Below are 12 tellurium-doped crystals that contain sulfur. We calculated their gap between filled and empty levels and change in volume per atom with r2SCAN+rVV10, using the unnamed code.

| crystal | crystal structure | defect | gap between filled and empty levels (eV) | change in volume (%) |
|---|---|---|---|---|
| Cu3AsS4 | Pmn2_1 | Te-doped, cell of 32 atoms | 0.000 | 2.6 |
| CuInS2 | I-42d | Te-doped, cell of 32 atoms | 0.000 | 1.1 |
| InS | Pnnm | Te-doped, cell of 32 atoms | 0.000 | 1.0 |
| BiAs2S4 | P1 | Te-doped, cell of 28 atoms | 0.000 | 1.8 |
| WS2 | P6_3/mmc | Te-doped, cell of 24 atoms | 0.117 | 3.5 |
| HfSnSe2S2 | P3m1 | Te-doped, cell of 24 atoms | 0.605 | 2.0 |
| GeS2 | P4_2/nmc | Te-doped, cell of 24 atoms | 0.624 | 3.6 |
| HfS3 | P2_1/m | Te-doped, cell of 32 atoms | 1.167 | 2.5 |
| SnS2 | CdI2 type | Te-doped, cell of 27 atoms | 1.252 | 1.0 |
| Ga3Se2S | P3m1 | Te-doped, cell of 36 atoms | 1.341 | 1.4 |
| HfS2 | CdI2 type | Te-doped, cell of 27 atoms | 1.537 | 1.4 |
| ZnS | zinc blende | Te-doped, cell of 32 atoms | 1.555 | 3.6 |

Compare Te-doped HfS2 and Te-doped ZnS. The gap between filled and empty levels is nearly equal (1.537 eV and 1.555 eV). The change in volume per atom, however, is 1.4 % and 3.6 %. In this table, gap between filled and empty levels and change in volume per atom show no clear relation.